The values of formation energy and band gap on the k-point mesh shown here for 18 crystals that contain cobalt were obtained from calculations with PBE+U, run in VASP. Zero stands for any gap under 0.1 eV. The mean atomic mass depends only on the formula of a crystal and is therefore not part of the calculated results.

| crystal | formation energy (eV/atom) | mean atomic mass (u) | gap on the k-point mesh (eV) |
|---|---|---|---|
| K2GaCoF7 (Imma) | -2.89 | 30.9 | 3.4 |
| Co3PO4F3 (R3) | -2.08 | 29.9 | 3.1 |
| Nb2FeCo2O8 (C2/c) | -2.29 | 37.5 | 2.2 |
| KV2CoO7 (P2/c) | -2.12 | 28.4 | 1.9 |
| Ca2ScCoO5 (Ima2) | -2.93 | 29.3 | 1.6 |
| Rb2Li3CoO4 (Ibam) | -1.79 | 31.5 | 1.5 |
| VCrCoO4 (Imma) | -2.18 | 32.3 | 1.5 |
| Fe2Co2Bi2O9 (P2_1/c) | -1.54 | 52.8 | 1.4 |
| Co2SiO5 (Cmc2_1) | -1.89 | 28.2 | 1.4 |
| Y2CrCoO6 (P2_1/c) | -2.93 | 38.5 | 1.1 |
| FeCoAs2O8 (C2) | -1.55 | 32.7 | 0.8 |
| MnCoAg2F7 (Imma) | -2.10 | 42.1 | 0.3 |
| Gd2CoSi3 (P6/mmm) | -0.74 | 76.3 | 0.0 |
| EuCo2NiSn2 (P-62m) | -0.17 | 94.3 | 0.0 |
| Sm3GdCo14C6 (P6/mmm) | -0.07 | 62.7 | 0.0 |
| LaMn6CoO12 (C2/m) | -2.16 | 36.0 | 0.0 |
| EuCo4C4 (P4_2/nmc) | 0.33 | 48.4 | 0.0 |
| PrEuGa7Co (P4mm) | -0.44 | 84.0 | 0.0 |

On the whole, mean atomic mass and band gap on the k-point mesh move in opposite directions here: where the mean atomic mass is higher, the band gap on the k-point mesh is mostly smaller. The comparison of Nb2FeCo2O8 with Co2SiO5 runs against the tendency: the mean atomic mass of Nb2FeCo2O8 is higher (37.5 u against 28.2 u), whereas its band gap on the k-point mesh is larger (2.2 eV against 1.4 eV). Separating the table into crystals that contain fluorine and those that do not gives mean band gaps on the k-point mesh of 2.3 eV for the 3 in the first group and 0.9 eV for the rest. Although the mean atomic mass of K2GaCoF7 (30.9 u) is close to that of Rb2Li3CoO4 (31.5 u), the two differ noticeably in band gap on the k-point mesh, with 3.4 eV against 1.5 eV.